The table lists the ionisation energy, electron affinity and band gap of 16 films with (001) faces. All values were calculated with PBEsol in GPAW 26.7.0.

| crystal | crystal structure | film | ionisation energy (eV) | electron affinity (eV) | band gap (eV) |
|---|---|---|---|---|---|
| ZrGeO4(001) | – | 10 Å, O at the surface | 7.53 | 3.7 | 3.836 |
| CaSeO4(001) | I4_1/a | 8.7 Å | 7.60 | 4.0 | 3.556 |
| Hf3Si2O10(001) | – | 8 Å, Si at the surface | 7.28 | 3.9 | 3.380 |
| ZrHfO4(001) | P2_1/c | 8.0 Å | 6.39 | 3.0 | 3.369 |
| Zn2Te3O8(001) | C2/c | 11.5 Å | 5.85 | 2.6 | 3.260 |
| Si5S2O8(001) | – | 9 Å, S at the surface | 6.77 | 3.6 | 3.130 |
| TeO2(001) | P4_12_12 | 9.3 Å | 5.32 | 2.9 | 2.418 |
| Sb2O3(001) | Pccn | 8.1 Å | 5.79 | 3.7 | 2.103 |
| BaO2(001) | I4/mmm | 16.9 Å | 4.40 | 2.3 | 2.070 |
| Na2S(001) | Pnma | 4.2 Å | 3.05 | 1.4 | 1.678 |
| ZrS2(001) | P2_1/c | 12.4 Å | 5.44 | 4.5 | 0.969 |
| Ca3Mo3Se4O8(001) | – | 8 Å, Se at the surface | 5.75 | 4.8 | 0.925 |
| TiCu4S4(001) | I-42m | 15.7 Å | 5.63 | 4.7 | 0.923 |
| Si(001) | diamond | 13.6 Å, H-capped | 4.90 | 4.0 | 0.910 |
| Sn(001) | diamond | 11.4 Å, H-capped | 4.75 | 4.2 | 0.517 |
| ZrGeSeO3(001) | – | 10 Å, Se at the surface | 4.85 | 4.6 | 0.303 |

- At 7.60 eV, the ionisation energy of CaSeO4(001) is the highest in the set. At 3.05 eV, that of Na2S(001) is the lowest.
- Crystals with a higher ionisation energy tend to have a larger band gap.
- One exception concerns TiCu4S4(001) and BaO2(001). Of the two, TiCu4S4(001) has the higher ionisation energy, at 5.63 eV compared with 4.40 eV. Its band gap of 0.923 eV is nevertheless smaller than the 2.070 eV found for BaO2(001).
- With 5.85 eV and 5.75 eV, the ionisation energies of Zn2Te3O8(001) and Ca3Mo3Se4O8(001) are close. Their band gaps of 3.260 eV and 0.925 eV are not.
- The mean ionisation energy is 6.14 eV over the 11 crystals that contain oxygen. Over all other crystals it is 4.75 eV.